Point defects in crystals that contain selenium and their calculated gap between filled and empty levels and defect formation energy

This table gathers calculated values of the gap between filled and empty levels and defect formation energy for 14 point defects in crystals that contain selenium. All of them come from PBE+D3(BJ) calculations run in Quantum ESPRESSO 7.5.

<table>
<tr><th>crystal</th><th>crystal structure</th><th>defect</th><th>gap between filled and empty levels (eV)</th><th>defect formation energy (eV)</th></tr>
<tr><td>Bi4Se3</td><td>R-3m</td><td>C interstitial, cell of 29 atoms</td><td>0.000</td><td>3.938</td></tr>
<tr><td>SbSeBr</td><td>Pnma</td><td>Sb vacancy, cell of 23 atoms</td><td>0.000</td><td>2.420</td></tr>
<tr><td>SiSe2</td><td>P2_1/c</td><td>Si vacancy (site 1 of 2), cell of 23 atoms</td><td>1.714</td><td>2.323</td></tr>
<tr><td>In2SeS</td><td>P-6m2</td><td>Se vacancy, cell of 31 atoms</td><td>0.553</td><td>2.118</td></tr>
<tr><td>Sn4Se3S5</td><td>Pm</td><td>Se-on-Sn antisite (site 3 of 4), cell of 24 atoms</td><td>0.655</td><td>1.824</td></tr>
<tr><td>Sb4Te3Se3</td><td>C2/m</td><td>Sb interstitial, cell of 31 atoms</td><td>0.000</td><td>1.645</td></tr>
<tr><td>SiSnSe2S2</td><td>Pm</td><td>S vacancy (next to 1 Si and 2 Sn), cell of 23 atoms</td><td>0.387</td><td>1.630</td></tr>
<tr><td>BiSb3Te3Se3</td><td>R3m</td><td>Sb-on-Se antisite (next to 3 Bi and 3 Sb), cell of 30 atoms</td><td>0.000</td><td>1.375</td></tr>
<tr><td>Sn2Se3S</td><td>P3m1</td><td>Se vacancy (site 1 of 3), cell of 23 atoms</td><td>0.139</td><td>1.339</td></tr>
<tr><td>ZnSnTeSe</td><td>R3m</td><td>Te-on-Sn antisite, cell of 28 atoms</td><td>0.195</td><td>1.232</td></tr>
<tr><td>SnSe2</td><td>CdI2 type</td><td>Se vacancy, cell of 26 atoms</td><td>0.000</td><td>0.668</td></tr>
<tr><td>GaIn3Te2Se2</td><td>P3m1</td><td>Te-on-Se antisite (site 2 of 2), cell of 32 atoms</td><td>0.116</td><td>0.446</td></tr>
<tr><td>Sb2SeSI2</td><td>P2_1/m</td><td>Se-on-S antisite, cell of 24 atoms</td><td>1.330</td><td>0.223</td></tr>
<tr><td>Sb6Te5Se4</td><td>Cm</td><td>Se-on-Te antisite (site 5 of 5), cell of 30 atoms</td><td>0.110</td><td>-0.410</td></tr>
</table>

No clear connection between the gap between filled and empty levels and the defect formation energy can be seen in these results. For the 5 entries that contain tellurium, the defect formation energy averages 0.858 eV, compared with 1.831 eV for all other entries.